We compute the minimum optical phonon frequency, longitudinal speed of sound and Debye temperature of 13 crystals that contain nickel with MACE-MPA-0, using MACE 0.3.16, and collect the results in the table below.

```
crystal           min. optical phonon at Γ (cm⁻¹)  longitudinal speed of sound (km/s)  elastic Debye temperature (K)
AlNiCu (Imma)                              −86.97                                5.66                            405
In8NiAu (C222)                              38.62                                2.60                            124
LiZr2InNi (Cmmm)                            66.33                                3.83                            268
NiCu2Pt (R3m)                               67.39                                4.70                            339
Fe2CoNi (P3m1)                              67.81                                5.24                            361
FeNi2Pt (Imma)                              74.86                                5.39                            414
Ni3CuSn2 (Immm)                             80.66                                4.40                            289
NiCuRu2 (P3m1)                              95.34                                5.73                            440
Co6NiPd (Pmm2)                              95.45                                5.77                            450
NiPd2RuSi4 (Pm)                             99.16                                5.93                            433
Fe6NiPt (P4/mmm)                           108.82                                5.38                            369
CoNi2TeO6 (R3)                             119.94                                6.56                            503
CoNi2Cu (Pmm2)                             122.97                                5.78                            460
```

CoNi2Cu has the highest minimum optical phonon frequency in the table (122.97 cm⁻¹), and AlNiCu has the lowest minimum optical phonon frequency (−86.97 cm⁻¹). The minimum optical phonon frequency and the Debye temperature follow a common trend: where the minimum optical phonon frequency is higher, the Debye temperature is usually higher too.

The trend does not hold for Ni3CuSn2 and AlNiCu. Although the minimum optical phonon frequency of Ni3CuSn2 is higher (80.66 cm⁻¹ against −86.97 cm⁻¹), its Debye temperature is lower (289 K against 405 K). The trend also fails for Fe6NiPt relative to NiCuRu2. For Fe6NiPt we obtain a minimum optical phonon frequency of 108.82 cm⁻¹ and a Debye temperature of 369 K, and for NiCuRu2 the values are 95.34 cm⁻¹ and 440 K. Thus Fe6NiPt has the higher minimum optical phonon frequency but the lower Debye temperature. A minus sign in front of a frequency marks it as imaginary. Such a mode means that the crystal is unstable in the structure listed.